This brief covers 14 point defects in crystals that contain carbon. Their distance to the site's neighbours and change in volume per atom were calculated with PET-MAD-S 1.6, run in UPET.

\begin{tabular}{lrrrr}
\hline
crystal & crystal structure & defect & mean distance to neighbours (Å) & change in volume (\%) \\
\hline
BaHfCCl & R3m & 14.3\% Sr & 2.807 & -0.62 \\
Zr4CN3 & R-3m & Hf-doped, cell of 32 atoms & 2.304 & -0.27 \\
TaMoCN & P3m1 & 12.5\% O & 2.292 & 0.34 \\
Ti3Ta5C4 & P3m1 & 11.1\% Zr & 2.265 & 1.22 \\
Hf5Al2C3 & R-3m & 20\% Nb & 2.218 & -2.24 \\
NbInC2 & P6\_3mc & N-doped, cell of 32 atoms & 2.163 & -0.38 \\
Ti3NbC2 & Imm2 & 16.7\% Ta & 2.125 & 0.62 \\
Si2C & C2/m & 12.5\% As & 2.078 & 2.18 \\
NbSi2C3 & P3m1 & 5.56\% B & 2.070 & 0.46 \\
Hf2Al4C5 & R-3m & N-doped, cell of 33 atoms & 2.043 & -0.81 \\
NbSiC2 & P3m1 & 6.25\% N & 2.026 & -0.66 \\
Si5PbC6 & P3m1 & Al-doped, cell of 36 atoms & 2.019 & 0.72 \\
SiC & R3m & 12.5\% N & 1.891 & -1.01 \\
SnGeSiC & P3m1 & 25\% N & 1.810 & 0.58 \\
\hline
\end{tabular}

The largest distance to the site's neighbours belongs to BaHfCCl with 14.3% Sr and the smallest distance to the site's neighbours to SnGeSiC with 25% N. The data show no evident relation between the distance to the site's neighbours and the change in volume per atom.